## Computed formation energy and volume per atom of crystals of space group P3m1

For 12 crystals of space group P3m1, I calculated the formation energy and volume per atom with AM05, using VASP 6.6.1. The values are collected below. The mean atomic mass follows from the formula alone and was not calculated.

| crystal | formation energy (eV/atom) | volume per atom (Å³) | mean atomic mass (u) |
|---|---|---|---|
| WMoSiC | −0.12 | 12.25 | 79.97 |
| NbAlCN | −0.40 | 12.37 | 36.48 |
| Al4Ni3Cu2Ru | −0.28 | 13.44 | 51.22 |
| TaWMo | −0.10 | 16.05 | 153.58 |
| Ge3C | 0.56 | 17.25 | 57.48 |
| Si2Ge3C | 0.41 | 18.40 | 47.68 |
| Al2BSb2As | 0.10 | 23.44 | 63.87 |
| Si2Ge5Sn | 0.06 | 23.65 | 67.25 |
| Ga2In4As3P3 | −0.23 | 25.07 | 76.37 |
| AlAgTe2 | −0.20 | 26.25 | 97.51 |
| CdHgPCl | −0.20 | 28.27 | 94.86 |
| CdHgSbCl | −0.19 | 34.14 | 117.55 |

The highest formation energy in the table belongs to Ge3C (0.56 eV/atom), and the lowest to NbAlCN (−0.40 eV/atom). In this set of crystals, the formation energy and the volume per atom do not appear to be related in any clear way. Of the crystals listed, 3 contain germanium. Their mean formation energy is 0.34 eV/atom, while the others have a mean of −0.18 eV/atom.